### Maximum shift of a host atom, defect formation energy and outward shift of the neighbours in a set of point defects in crystals that contain tellurium

The table below lists the maximum shift of a host atom, defect formation energy and outward shift of the neighbours of 15 point defects in crystals that contain tellurium, and every value in it was calculated with PET-MAD-S 1.6 in UPET.

| crystal | crystal structure | defect | max. shift of a host atom (Å) | defect formation energy (eV) | mean outward shift of neighbours (Å) |
|---|---|---|---|---|---|
| Ga2TeSe | – | Se-on-Te antisite, sheet, cell of 36 atoms | 0.068 | -0.60 | -0.05 |
| Bi5SbTe8Se | – | Se-on-Te antisite (site 3 of 8), sheet, cell of 30 atoms | 0.135 | -0.28 | -0.10 |
| Cd2TeS | R3m | Te-on-S antisite (site 1 of 2), cell of 32 atoms | 0.325 | 0.43 | 0.19 |
| LiSbTe2 | R-3m | Sb-on-Te antisite, −1% biaxial strain in the (0001) plane, cell of 28 atoms | 0.194 | 0.74 | 0.02 |
| HgPbTeS | R3m | S vacancy, cell of 31 atoms | 1.225 | 0.75 | -0.28 |
| PdPtTe4 | P2_1/c | Te vacancy (next to 2 Pd, 1 Pt and 1 Te), cell of 23 atoms | 0.210 | 0.83 | 0.06 |
| GaTe | – | Ga vacancy, sheet, cell of 35 atoms | 1.671 | 1.08 | -0.64 |
| SnPb4TeSe4 | R3m | Pb vacancy (site 1 of 4), cell of 29 atoms | 0.132 | 1.12 | 0.07 |
| GaIn2Te3 | P-3m1 | Te-on-In antisite, cell of 24 atoms | 0.083 | 1.18 | 0.08 |
| Sn4Te3SeS4 | R3m | S vacancy (site 1 of 2), cell of 23 atoms | 0.323 | 1.42 | 0.30 |
| CdTe | wurtzite | Te-on-Cd antisite, cell of 36 atoms | 0.295 | 1.59 | 0.21 |
| SiTe2 | – | Si vacancy, sheet, cell of 35 atoms | 0.093 | 2.06 | -0.03 |
| SnPbTe2 | Cmmm | Te vacancy (next to 2 Pb and 4 Sn), −1% biaxial strain in the (110) plane, cell of 31 atoms | 0.236 | 2.15 | -0.10 |
| Re3MoTe4S4 | R3m | S vacancy (next to 1 Mo and 2 Re), cell of 23 atoms | 0.104 | 3.38 | 0.00 |
| ZrTiPTe2 | – | Ti vacancy, sheet, cell of 34 atoms | 0.097 | 3.81 | -0.04 |

If we sort the table by maximum shift of a host atom, the Ga vacancy in GaTe comes out on top with 1.671 Å, and the Se-on-Te antisite in Ga2TeSe sits at the bottom with 0.068 Å. Sorting the table by maximum shift of a host atom leaves the values of defect formation energy in no recognisable order, so the two appear unrelated in this set. In this example the defects carry no charge, and their energies are for atoms exchanged with the pure elements.